# Calculated formation energy and volume per atom for crystals that contain arsenic

I ran PBEsol calculations in VASP for 18 crystals that contain arsenic. The table gives their formation energy and volume per atom. The mean atomic mass is simply taken from the composition.

| crystal | formation energy (eV/atom) | mean atomic mass (u) | volume per atom (Å³) |
|---|---|---|---|
| Ga2In2Sb3As (Cm) | -0.1170 | 101 | 29.92 |
| AlGa3Sb2As2 (Cmm2) | -0.1982 | 79 | 25.70 |
| Al7SbAs5P (R3m) | -0.3820 | 51 | 23.41 |
| InTlPt10AsP (Pmm2) | -0.3037 | 170 | 16.01 |
| Ca2Si2AsP2Br3 (Cm) | -0.7056 | 51 | 25.68 |
| Ga2AsN (Pmc2_1) | -0.2487 | 57 | 16.32 |
| CdGeAs4N2 (P-6m2) | 0.5013 | 64 | 16.50 |
| Zn2GeSnAs4 (I-4) | -0.1321 | 78 | 23.75 |
| CaAgAs (P-62m) | -0.8104 | 74 | 20.64 |
| Sr2In3As3 (P4mm) | -0.4767 | 93 | 25.55 |
| AuAs3 (P4/mmm) | 0.0915 | 105 | 19.48 |
| Al7InSb7As (Cm) | -0.1340 | 77 | 29.06 |
| In6AsP2N3 (P3m1) | 0.0662 | 72 | 20.45 |
| AlGa2BAs4 (R3m) | -0.1212 | 60 | 20.46 |
| B4Sb2AsP (R3m) | 0.1903 | 49 | 15.23 |
| AlGa2As2N (Pm) | -0.3094 | 55 | 18.06 |
| Al2Ga2Bi3As (Fmm2) | -0.0080 | 112 | 29.32 |
| BaCaPd4As4 (I4/mmm) | -0.7348 | 90 | 19.87 |

Volume per atom and formation energy don't seem to be related here in any clear way. Similar volume per atom doesn't mean similar formation energy here. CaAgAs and In6AsP2N3 have 20.64 Å³ and 20.45 Å³ for the first, and -0.8104 eV/atom and 0.0662 eV/atom for the second.

Keep in mind that these calculations say nothing about whether each crystal can actually be made. A few are known only on paper.